The table below lists the defect formation energy, outward shift of the neighbours and maximum shift of a host atom of 16 germanium vacancies in crystals that contain germanium. All values were calculated with MACE-MPA-0 in MACE.

| crystal | crystal structure | defect | defect formation energy (eV) | mean outward shift of neighbours (Å) | max. shift of a host atom (Å) |
|---|---|---|---|---|---|
| Ti4Si3Ge | Fmmm | Ge vacancy, cell of 31 atoms | 1.52 | -0.04 | 0.12 |
| NiPtSiGe | Pm | Ge vacancy (8-fold site), cell of 31 atoms | 1.07 | -0.04 | 0.17 |
| RuGeS | Pmn2_1 | Ge vacancy, cell of 23 atoms | 1.95 | 0.13 | 0.17 |
| SiGe2SnO8 | Immm | Ge vacancy, cell of 35 atoms | 10.30 | 0.10 | 0.22 |
| TaGe2 | P6_222 | Ge vacancy, cell of 26 atoms | 1.13 | -0.06 | 0.26 |
| Si7Ge | R3m | Ge vacancy, cell of 31 atoms | 2.57 | -0.26 | 0.27 |
| GeC | R3m | Ge vacancy (site 4 of 5), cell of 29 atoms | 4.85 | 0.26 | 0.27 |
| Ti3Co3SiGe2 | P-6 | Ge vacancy (next to 3 Co and 6 Ti), cell of 26 atoms | 3.09 | -0.13 | 0.28 |
| SiGe5 | P6_3mc | Ge vacancy (site 2 of 5), cell of 35 atoms | 2.09 | -0.32 | 0.33 |
| Si7Ge9 | Pm | Ge vacancy (site 8 of 9), cell of 31 atoms | 2.06 | -0.28 | 0.34 |
| LaAlGe | I4_1md | Ge vacancy, cell of 29 atoms | 1.80 | -0.33 | 0.34 |
| Ge3N4 | I-43d | Ge vacancy, cell of 27 atoms | 7.72 | 0.12 | 0.41 |
| Ge5Sn | P3m1 | Ge vacancy (site 5 of 5), cell of 23 atoms | 0.70 | -0.40 | 0.43 |
| SiGe3 | P2_1/m | Ge vacancy (site 1 of 3), +2% biaxial strain in the (001) plane, cell of 31 atoms | 2.26 | -0.28 | 0.53 |
| Ge2Sn | P3m1 | Ge vacancy (site 7 of 8), cell of 35 atoms | 2.26 | -0.23 | 0.62 |
| Si3Ge3Sn2 | Pm | Ge vacancy (next to 2 Ge and 2 Si), cell of 31 atoms | 0.83 | -0.64 | 2.31 |

In most cases, a larger outward shift of the neighbours goes together with a smaller maximum shift of a host atom. The trend does not hold for the Ge vacancy in Ge3N4 and the Ge vacancy in Si7Ge. Although the Ge vacancy in Ge3N4 has the larger outward shift of the neighbours of the two (0.12 Å against -0.26 Å), its maximum shift of a host atom is larger than that of the Ge vacancy in Si7Ge (0.41 Å against 0.27 Å). The outward shift of the neighbours ranges from -0.64 Å for the Ge vacancy in Si3Ge3Sn2 to 0.26 Å for the Ge vacancy in GeC.

We consider neutral defects only, and their energies are for atoms exchanged with the pure elements.